The table below lists the formation energy, volume per atom and density of 14 crystals of three elements, all calculated with vdW-DF-cx in SIESTA.

```
crystal                formation energy (eV/atom)  volume per atom (Å³)  density (g/cm³)
BaHfN2 (P4/nmm)                           -1.8114                  17.7              8.1
W4Te3S5 (P3m1)                            -0.5739                  20.2              8.7
Sr3SeO2 (I4/mmm)                          -2.5497                  22.3              4.6
Cu4Te3Se (P4mm)                            0.0516                  21.3              7.0
Zn2Sn3O5 (R-3m)                           -1.1224                  13.5              7.0
NbWSi4 (Amm2)                             -0.2076                  14.4              7.5
GeSb4Te7 (P-3m1)                          -0.1402                  31.2              6.4
LiTlGe (half-Heusler)                     -0.0796                  23.0              6.8
GaCuI4 (C2/m)                             -0.6868                  30.9              5.7
HfNiSn (half-Heusler)                     -0.6269                  18.6             10.6
HfSiO4 (Pmma)                             -2.9976                  23.1              3.2
Ta2VN3 (P-6)                              -1.4897                  10.6             11.8
Sn5Te2S3 (R-3m)                           -0.5101                  27.5              5.7
HgZnTe2 (P3m1)                            -0.1774                  32.8              6.6
```

Looking at the volume per atom, the two ends of the range are HgZnTe2 at 32.8 Å³ and Ta2VN3 at 10.6 Å³. There is a general tendency for the volume per atom to be smaller where the density is higher. HgZnTe2 goes against this. Its density is higher than that of Sr3SeO2 (6.6 g/cm³ against 4.6 g/cm³), yet its volume per atom is larger (32.8 Å³ against 22.3 Å³). The mean atomic mass of HgZnTe2 is 130.29 u, whereas that of Sr3SeO2 is 62.30 u. This is why HgZnTe2 is denser even though its volume per atom is larger, as density is simply the mean atomic mass divided by the volume per atom. If the table is split into the 5 crystals that contain tellurium and the remainder, the mean volume per atom is 26.6 Å³ for the first group and 19.3 Å³ for the second.